# Distance to the site's neighbours and change in volume per atom of point defects in crystals that contain magnesium

Below, distance to the site's neighbours and change in volume per atom for 10 point defects in crystals that contain magnesium. All of it was calculated in Quantum ESPRESSO at the PBEsol level.

\begin{tabular}{lrrrr}
\hline
crystal & crystal structure & defect & mean distance to neighbours (Å) & change in volume (\%) \\
\hline
MgZn5O6 & C222 & Cu-doped, cell of 24 atoms & 1.9745 & -0.30 \\
MgO2 & R-3m & Sc-doped, cell of 24 atoms & 2.1016 & 2.83 \\
MgZnO2 & P4/mmm & Cu-doped, −1.5\% biaxial strain in the (001) plane, cell of 32 atoms & 2.1161 & 0.58 \\
MgZnCd2O4 & Pm & Y-doped, cell of 32 atoms & 2.1369 & 2.83 \\
Mg2SiO4 & P-3m1 & 12.5\% Na & 2.2405 & 2.04 \\
KMgF3 & cubic perovskite & 25\% Bi & 2.3495 & 14.39 \\
MgTiO3 & R-3 & 8.33\% P & 2.5368 & 9.39 \\
Mg4TeS3 & P3m1 & 16.7\% Cl & 2.7685 & 3.67 \\
MgAu2 & I4/mmm & 20\% Zn & 2.7968 & -1.32 \\
MgPbSeS & R3m & 14.3\% Cl & 2.9399 & -0.41 \\
\hline
\end{tabular}

In this table, change in volume per atom and distance to the site's neighbours show no clear relation. The 6 crystals that contain oxygen have a mean distance to the site's neighbours of 2.1844 Å. For the others it is 2.7137 Å.